# Elemental crystals: calculated elastic constant C12, mean nearest-neighbour distance and Young's modulus

Calculated values of the elastic constant C12, mean nearest-neighbour distance and Young's modulus for 14 elemental crystals are summarized below. The calculations used CHGNet 0.3.0 as implemented in the chgnet package.

| crystal | C12 (GPa) | mean nearest-neighbour distance (Å) | Young's modulus (GPa) |
|---|---|---|---|
| Ac (fcc) | 23.53 | 4.0057 | 12.12 |
| Hf (fcc) | 110.21 | 3.1636 | 30.02 |
| Au (fcc) | 103.41 | 2.9498 | 22.62 |
| Ti (hcp) | 80.28 | 2.8905 | 26.47 |
| Nb (bcc) | 115.93 | 2.8840 | 28.37 |
| Ta (bcc) | 179.57 | 2.8786 | 77.18 |
| Rh (fcc) | 203.80 | 2.7201 | 155.19 |
| Ru (fcc) | 273.91 | 2.7033 | 125.11 |
| V (bcc) | 126.00 | 2.5949 | 128.55 |
| Cu (fcc) | 161.92 | 2.5576 | 87.97 |
| Co (hcp) | 92.39 | 2.4811 | 90.91 |
| Co (fcc) | 108.28 | 2.4781 | 121.98 |
| Fe (bcc) | 108.34 | 2.4657 | 71.28 |
| C (diamond) | 199.45 | 1.5470 | 585.75 |

In general, the elastic constant C12 is higher where the Young's modulus is higher, with some exceptions. Compared with Nb, Co (hcp) has a higher Young's modulus (90.91 GPa versus 28.37 GPa) but an elastic constant C12 that is lower (92.39 GPa versus 115.93 GPa), contrary to the general tendency. The values of the elastic constant C12 span a range between Ac, at 23.53 GPa, and Ru, at 273.91 GPa.